A table of defect formation energy and outward shift of the neighbours for point defects in crystals that contain zirconium

The table lists the defect formation energy and outward shift of the neighbours of 10 point defects in crystals that contain zirconium. All values were calculated with MACE-MPA-0+D3(BJ) in MACE 0.3.16.

```
crystal,crystal structure,defect,defect formation energy (eV),mean outward shift of neighbours (Å)
ZrHfTi2Se8,Pm,"Hf-on-Ti antisite (site 2 of 2), cell of 24 atoms",-0.808,0.07
Zr3HfO8,Pmm2,"Hf-on-Zr antisite (site 1 of 2), cell of 24 atoms",-0.622,-0.03
ZrHf2N4,Cmcm,"Hf-on-Zr antisite, cell of 42 atoms",-0.273,-0.02
ZrHf2SeS5,P3m1,"Se vacancy, cell of 35 atoms",3.096,0.10
ZrSO,P4/nmm,"S vacancy, cell of 23 atoms",3.245,-0.03
ZrHf3Se3S5,Pm,"S vacancy (site 2 of 5), cell of 23 atoms",3.877,0.12
Ba2ZrPbO6,Fm-3m,"Pb-on-Ba antisite, cell of 40 atoms",4.380,-0.01
ZrGeSn2O8,I-4,"Sn vacancy (4-fold site), cell of 23 atoms",10.643,0.09
Ba2ZrTiO6,Pmm2,"Ti vacancy, cell of 39 atoms",13.827,0.15
ZrHfO4,P-4m2,"Hf vacancy, cell of 23 atoms",16.470,0.35
```

Crystals with a higher defect formation energy tend to have a larger outward shift of the neighbours as well. The S vacancy in ZrSO and the Hf-on-Ti antisite in ZrHfTi2Se8 are an exception. The S vacancy in ZrSO has a higher defect formation energy than the Hf-on-Ti antisite in ZrHfTi2Se8 (3.245 eV and -0.808 eV), but a smaller outward shift of the neighbours (-0.03 Å and 0.07 Å).

The defects are neutral. Their energies are for atoms exchanged with the pure elements.